## A table of volume per atom, formation energy and density for crystals that contain copper

Using UPET with PET-MAD-S 1.6, the volume per atom, formation energy and density were calculated for 8 crystals that contain copper. The table below shows what came out. We should keep in mind that the mean atomic mass is not a calculated result. It is simply read off from the formula.

\begin{tabular}{lrrrrr}
\hline
crystal & structure & mean atomic mass (u) & volume per atom (Å³) & formation energy (eV/atom) & density (g/cm³) \\
\hline
CdCu2SnSe4 & I-42m & 84 & 24.59 & -0.4547 & 5.690 \\
Cs2AlCuCl6 & Fm-3m & 57 & 24.79 & -1.7469 & 3.811 \\
LiCu2Sn & P6\_3/mmc & 63 & 14.98 & -0.1897 & 7.006 \\
Cu2GeAsP & P4mm & 61 & 17.23 & 0.1680 & 5.891 \\
Cd2CuAuPb2 & F222 & 150 & 22.29 & 0.0156 & 11.172 \\
CuPd & CsCl type & 85 & 13.24 & -0.1292 & 10.656 \\
CuSe & rock salt & 71 & 16.65 & -0.0920 & 7.106 \\
Cu5W & P6\_322 & 84 & 12.34 & 0.3530 & 11.247 \\
\hline
\end{tabular}

The volume per atom spans a range from 12.34 Å³ for Cu5W up to 24.79 Å³ for Cs2AlCuCl6. These are the smallest and largest values in the table. Comparing any two crystals in the table, the one with the higher density will usually have the smaller volume per atom. This is a general pattern rather than a rule without exceptions. Cd2CuAuPb2 does not follow this pattern. Its density of 11.172 g/cm³ is higher than the 7.006 g/cm³ of LiCu2Sn, yet its volume per atom, 22.29 Å³, is larger than that of LiCu2Sn (14.98 Å³). Although each atom in Cd2CuAuPb2 takes up more room than in LiCu2Sn, Cd2CuAuPb2 is still the denser of the two. This follows from density being the mean atomic mass divided by the volume per atom: the atoms of Cd2CuAuPb2 are heavier on average, at 150 u compared with 63 u. One point to remember is that some of these crystals exist only on paper. Calculations of this kind do not show whether they can all be made.